This table covers 15 crystals of space group Immm that contain oxygen. For each crystal it gives the band gap and density. The values come from calculations with PBE in VASP 6.6.1.

```
crystal,band gap (eV),density (g/cm³)
V3CrO8,0.000,4.633
VSn3O8,0.426,6.176
Hf3TiO8,2.507,8.075
Zn4CoO5,0.000,6.585
Mg2HgO3,0.156,7.066
Ta3CrO8,0.000,8.644
La3Ti2N3O4,0.990,6.351
La3Mo2N3O4,0.000,7.176
Nb3CrO8,0.000,5.525
Mg2ZnO3,2.668,4.580
Li2PdO2,1.139,4.760
HfSiSn2O8,1.880,6.880
La3Sn2N3O4,1.134,7.059
Hf2SnO6,1.947,9.541
Hf2TiO6,1.637,8.871
```

There is no clear link between the density and the band gap in this set. In V3CrO8 4.633 g/cm³, Nb3CrO8 5.525 g/cm³, Ta3CrO8 8.644 g/cm³, one element moves down its group. The density increases every time. La3Mo2N3O4 and La3Sn2N3O4 have nearly the same density: 7.176 g/cm³ and 7.059 g/cm³. Their band gaps differ clearly: 0.000 eV and 1.134 eV. Averaged over the 4 crystals that contain hafnium, the density is 8.342 g/cm³. Averaged over the others, it is 6.232 g/cm³.